Calculated with PBE+D3(BJ) in VASP: change in volume per atom and distance to the site's neighbours of 13 zinc-doped crystals.

```json
[
  {"crystal": "AlBPN", "crystal structure": "P-6m2", "defect": "Zn-doped, cell of 36 atoms", "change in volume (%)": -0.5, "mean distance to neighbours (Å)": 1.929},
  {"crystal": "HgS", "crystal structure": "P3_221", "defect": "Zn-doped, cell of 24 atoms", "change in volume (%)": -2.7, "mean distance to neighbours (Å)": 2.322},
  {"crystal": "AlPS4", "crystal structure": "P-42c", "defect": "Zn-doped, cell of 24 atoms", "change in volume (%)": 0.1, "mean distance to neighbours (Å)": 2.349},
  {"crystal": "GaInS2", "crystal structure": "P6_3mc", "defect": "Zn-doped, cell of 32 atoms", "change in volume (%)": -1.8, "mean distance to neighbours (Å)": 2.368},
  {"crystal": "Al2SeS", "crystal structure": "P-6m2", "defect": "Zn-doped, cell of 32 atoms", "change in volume (%)": -1.4, "mean distance to neighbours (Å)": 2.400},
  {"crystal": "GaInSeS", "crystal structure": "P3m1", "defect": "Zn-doped, cell of 32 atoms", "change in volume (%)": -0.8, "mean distance to neighbours (Å)": 2.409},
  {"crystal": "GaIn3Se2S2", "crystal structure": "P3m1", "defect": "Zn-doped, −3% biaxial strain in the (0001) plane, cell of 32 atoms", "change in volume (%)": -2.4, "mean distance to neighbours (Å)": 2.415},
  {"crystal": "Al4TeSe2S", "crystal structure": "P3m1", "defect": "Zn-doped, +0.75% biaxial strain in the (0001) plane, cell of 32 atoms", "change in volume (%)": -2.3, "mean distance to neighbours (Å)": 2.482},
  {"crystal": "GaInSe2", "crystal structure": "P-3m1", "defect": "Zn-doped, −1.2% biaxial strain in the (0001) plane, cell of 32 atoms", "change in volume (%)": -1.9, "mean distance to neighbours (Å)": 2.500},
  {"crystal": "CdCl2", "crystal structure": "R-3m", "defect": "Zn-doped, cell of 36 atoms", "change in volume (%)": -1.2, "mean distance to neighbours (Å)": 2.500},
  {"crystal": "InSe", "crystal structure": "R3m", "defect": "Zn-doped, cell of 28 atoms", "change in volume (%)": -1.8, "mean distance to neighbours (Å)": 2.525},
  {"crystal": "CdPbTe2", "crystal structure": "R3m", "defect": "Zn-doped, cell of 28 atoms", "change in volume (%)": -1.3, "mean distance to neighbours (Å)": 2.665},
  {"crystal": "Mg2Ge", "crystal structure": "antifluorite", "defect": "Zn-doped, cell of 24 atoms", "change in volume (%)": -1.1, "mean distance to neighbours (Å)": 2.709}
]
```

Sorting by distance to the site's neighbours does not bring out any clear order in change in volume per atom. 0.1 % for Zn-doped AlPS4 is the largest change in volume per atom listed. The smallest is −2.7 %, for Zn-doped HgS. The distance to the site's neighbours of Zn-doped AlPS4 (2.349 Å) hardly differs from that of Zn-doped GaInS2 (2.368 Å). Their change in volume per atom, at 0.1 % and −1.8 %, differs a good deal.